## A table of shear modulus, formation energy, density and Poisson's ratio for crystals of four elements

We calculated the shear modulus, formation energy, density and Poisson's ratio of 8 crystals of four elements with SevenNet-l3i5, using SevenNet 0.13.0. The table shows the results.

```
crystal,structure,shear modulus (GPa),formation energy (eV/atom),density (g/cm³),Poisson's ratio
MnIn4Ni8Re3,Pm-3m,32,0.18,11.321,0.400
ZrHfNbN3,I4mm,106,-1.51,9.573,0.326
Cd4Te2SeS,P4/mmm,24,-0.35,6.600,0.322
HfGeSn2O8,P2/m,92,-2.08,7.148,0.290
Ba3HfNb2O9,P4/mmm,80,-2.96,7.008,0.288
TiSiSn2O8,Immm,100,-2.14,5.587,0.284
NaSr2AuO4,P4/mmm,39,-1.79,6.157,0.269
LaLuAl2O6,R3,96,-3.30,7.143,0.255
```

As a tendency, the Poisson's ratio increases with the formation energy, so crystals with a higher formation energy mostly show a higher Poisson's ratio. Compared with Ba3HfNb2O9, NaSr2AuO4 has a higher formation energy (-1.79 eV/atom against -2.96 eV/atom) but a lower Poisson's ratio (0.269 against 0.288), which runs against the trend. Among these crystals, the Poisson's ratio is highest for MnIn4Ni8Re3 (0.400) and lowest for LaLuAl2O6 (0.255). The 5 crystals that contain oxygen have a mean Poisson's ratio of 0.277, while the others have one of 0.349. The results say nothing about whether each crystal can be made. Some of them have been described only on paper.